# Table: mean nearest-neighbour distance and surface energy of films with (100) faces

Below are 8 films with (100) faces with their mean nearest-neighbour distance and surface energy. All values were calculated with MACE-MPA-0 in MACE 0.3.16.

```
crystal,crystal structure,film,mean nearest-neighbour distance (Å),surface energy (J/m²)
NbAs2(100),C2/m,4.0 Å,2.592,1.033
TiO2(100),C2/m,17.5 Å,1.862,0.699
FeNi3(100),I4/mmm,3.5 Å,2.420,2.145
Ga3SbAsP(100),Imm2,6.2 Å,2.442,0.527
AlGa2SbAs2(100),I-4m2,8.4 Å,2.498,0.504
LaNi2As2(100),P4/nmm,8.4 Å,2.494,0.924
NbAl5Ni2(100),I4/mmm,9.8 Å,2.477,1.731
WSiGe(100),I4mm,6.5 Å,2.573,2.239
```

The mean nearest-neighbour distance ranges from 1.862 Å for TiO2(100) up to 2.592 Å for NbAs2(100). Comparing mean nearest-neighbour distance with surface energy across these crystals, I find no recognisable pattern.